Calculated values of band gaps follow for 18 crystals of space group P3m1 that contain nitrogen. Method: LDA. Program: CP2K. Geometries come from an earlier relaxation with r2SCAN. Mean atomic mass is not a calculated result. It follows from the formula. The band gaps here come from LDA, which usually gives smaller values than measurement. Calculations of this kind do not show whether all of these crystals can be made. Some exist only on paper.

```
crystal      mean atomic mass (u)  band gap (eV)
Al2BN3                      17.80          4.403
AlBN2                       16.45          4.253
ScAl5N6                     21.99          2.918
AlGa7N8                     39.19          2.169
ScGa5N6                     39.80          2.011
Sc5BN6                      26.64          1.593
Ga5InN6                     45.62          0.816
YInAsN                      73.16          0.717
ScIn5N6                     58.59          0.298
Al6As3P2N                   38.55          0.190
CdSiSbN                     69.07          0.000
Ga6As3P2N                   59.92          0.000
Al3Ga3PN5                   32.59          0.000
ZrMoN2                      53.80          0.000
Ga6PN5                      43.28          0.000
TiCr3Mo4N8                  43.73          0.000
In6As3P2N                   82.47          0.000
Al3In3Sb4N2                 78.37          0.000
```

In the series ScAl5N6 2.918 eV, ScGa5N6 2.011 eV, ScIn5N6 0.298 eV, one element moves down a group and the band gap falls at each step. Crystals with a higher mean atomic mass mostly have a smaller band gap. Not every pair follows the tendency. YInAsN has a higher mean atomic mass than Al3Ga3PN5 (73.16 u and 32.59 u), but its band gap is larger (0.717 eV and 0.000 eV). Mean band gap: 3.416 eV for the 3 crystals that contain boron, 0.608 eV for the rest. AlGa7N8 (39.19 u) and Al6As3P2N (38.55 u) are close in mean atomic mass, yet their band gap values, 2.169 eV and 0.190 eV, differ clearly.